Volume per atom, effective hole mass and effective electron mass computed for a set of crystals of three elements

We report the volume per atom, effective hole mass and effective electron mass of 11 crystals of three elements. All values were computed with rVV10 in the unnamed plane-wave code.

| crystal | structure | volume per atom (Å³) | hole mass (mₑ) | electron mass (mₑ) |
|---|---|---|---|---|
| ZnGe3O4 | Pmm2 | 15.645 | 0.83 | 0.80 |
| MgSnO2 | P4mm | 18.109 | 1.73 | 0.53 |
| Al3B4N7 | Cm | 11.190 | 1.37 | 0.47 |
| ZrPtS4 | C2/m | 21.421 | 0.85 | 0.39 |
| CdSn5S6 | Pm | 25.110 | 0.43 | 0.34 |
| GeSnBr4 | P4/nmm | 38.188 | 0.38 | 0.34 |
| Ga4Te3S | Cm | 29.319 | 0.33 | 0.31 |
| GeSn3I8 | R-3m | 40.484 | 0.81 | 0.30 |
| BiTeBr | Pnma | 34.306 | 2.31 | 0.25 |
| Sn2SeS | Amm2 | 26.852 | 0.12 | 0.22 |
| Pb2SeS | P4/nmm | 28.936 | 0.14 | 0.14 |

The volume per atom reaches its maximum of 40.484 Å³ for GeSn3I8. Its minimum, 11.190 Å³, belongs to Al3B4N7. Crystals with a larger effective electron mass tend to have a smaller volume per atom. The trend is not strict. The trend does not hold for GeSnBr4 and Sn2SeS. GeSnBr4 has an effective electron mass of 0.34 mₑ, which is larger than the 0.22 mₑ of Sn2SeS. Its volume per atom of 38.188 Å³ is still larger than the 26.852 Å³ of Sn2SeS. The comparison of GeSn3I8 with Pb2SeS gives another counterexample. For GeSn3I8, the effective electron mass is 0.30 mₑ, and for Pb2SeS, it is 0.14 mₑ. Despite the larger effective electron mass, GeSn3I8 has a volume per atom of 40.484 Å³, which is larger than the 28.936 Å³ of Pb2SeS.